**Calculated volume per atom, formation energy and bulk modulus of crystals of three elements**

I calculated the volume per atom, formation energy and bulk modulus of 13 crystals of three elements with PBE, using ABINIT, and put the results in the table below. The average atomic mass is fixed by the formula, so it doesn't depend on the calculations.

| crystal | mean atomic mass (u) | volume per atom (Å³) | formation energy (eV/atom) | bulk modulus (GPa) |
|---|---|---|---|---|
| ZrTi2B6 (R-3m) | 27.98 | 9.194 | −1.01 | 244.78 |
| Mg3ZnO4 (P4/mmm) | 25.29 | 9.752 | −2.33 | 155.49 |
| BaTiO3 (cubic perovskite) | 46.64 | 13.087 | −3.09 | 162.87 |
| NaZnF3 (cubic perovskite) | 29.07 | 13.270 | −2.47 | 73.91 |
| BaSnO3 (cubic perovskite) | 60.81 | 14.535 | −2.13 | 132.88 |
| ZrCoAs (half-Heusler) | 75.03 | 16.599 | −0.86 | 150.70 |
| Zn3BeS4 (P-43m) | 41.67 | 18.617 | −0.86 | 74.87 |
| NaLiS (half-Heusler) | 20.66 | 20.126 | −1.14 | 32.91 |
| NaLi5Sb2 (P3m1) | 37.65 | 21.491 | −0.59 | 26.40 |
| AlInAu (half-Heusler) | 112.92 | 21.578 | −0.25 | 78.36 |
| TlPbI3 (cubic perovskite) | 158.46 | 51.139 | −0.66 | 15.31 |
| CsPbI3 (cubic perovskite) | 144.16 | 52.685 | −1.14 | 14.67 |
| CsBaI3 (cubic perovskite) | 130.19 | 61.706 | −1.80 | 11.31 |

ZrTi2B6 has the highest bulk modulus in the table at 244.78 GPa, and CsBaI3 has the lowest bulk modulus at 11.31 GPa. As a rough trend, the entries with a larger volume per atom have a lower bulk modulus. It doesn't hold for every pair. For ZrCoAs I get a volume per atom of 16.599 Å³ and a bulk modulus of 150.70 GPa, for NaZnF3 a volume per atom of 13.270 Å³ and a bulk modulus of 73.91 GPa, so ZrCoAs has the larger volume per atom but its bulk modulus is higher.

With PBE, volumes are usually a bit larger than measured and densities correspondingly a bit lower.